VASP was used with BEEF-vdW to calculate elastic constant C44, mean nearest-neighbour distance and shear modulus. The calculations cover 7 crystals that contain tellurium. The table below gives the results. The column for mean atomic mass does not come from the calculations. It is derived from the formula of each crystal.

```
crystal	structure	C44 (GPa)	mean nearest-neighbour distance (Å)	shear modulus (GPa)	mean atomic mass (u)
BeTe	zinc blende	49	2.46	40.0	68.3
AlCuTe2	I-42d	31	2.64	23.0	86.4
MgSnPbTe3	P3m1	27	3.15	21.0	122.2
AlAgTe2	I-42d	21	2.71	15.2	97.5
CaTe	zinc blende	7	3.10	4.3	83.8
Mg2Al2Te2S3	P-3m1	5	2.45	13.7	50.4
ScAuTe2	R-3m	3	2.70	9.5	124.3
```

The shear modulus and the elastic constant C44 mostly rise together. Where the shear modulus is higher, the elastic constant C44 is usually higher too. The tendency does not hold for every pair. For Mg2Al2Te2S3, the shear modulus is higher than for CaTe (13.7 GPa and 4.3 GPa), but the elastic constant C44 is lower (5 GPa and 7 GPa). Of all crystals in the table, BeTe has the highest elastic constant C44, with 49 GPa. ScAuTe2 has the lowest, with 3 GPa.